Computed minimum direct gap, elastic constant C12, transverse speed of sound and elastic constant C11 for crystals that contain cadmium

The following table gives the minimum direct gap, elastic constant C12, transverse speed of sound and elastic constant C11 for 9 crystals that contain cadmium. Every entry is the result of a PBE+D3(BJ) calculation performed with SIESTA 5.4.2.

```
crystal     structure  minimum direct gap (eV)  C12 (GPa)  transverse speed of sound (km/s)  C11 (GPa)
Cd2TeSe          P3m1                      0.3      42.40                               1.3      59.97
Zn3CdO4         P-43m                      0.5     145.23                               2.2     173.70
CdSe           P3_221                      0.7       7.56                               1.7      48.00
ZnCdHgS3         P3m1                      0.7      46.66                               1.8      87.70
CdSe         wurtzite                      0.7      46.47                               1.5      67.93
CdTe      zinc blende                      0.8      41.80                               1.4      54.28
ZnCdTe2          P3m1                      0.9      38.76                               1.7      66.40
ZnCdSe2          P3m1                      0.9      47.30                               1.8      77.89
CdZnS2           P3m1                      1.6      55.62                               2.3      96.97
```

- The transverse speed of sound ranges from 1.3 km/s for Cd2TeSe to 2.3 km/s for CdZnS2.
- A higher transverse speed of sound goes, in most cases, with a higher elastic constant C11.
- Consider CdSe (P3_221) and Cd2TeSe. The transverse speed of sound is 1.7 km/s for CdSe (P3_221) and 1.3 km/s for Cd2TeSe, so CdSe (P3_221) has the higher transverse speed of sound. Its elastic constant C11, however, is lower: 48.00 GPa, as against 59.97 GPa.
- The mean transverse speed of sound is 2.0 km/s for the 5 crystals that contain zinc and 1.5 km/s for all the others.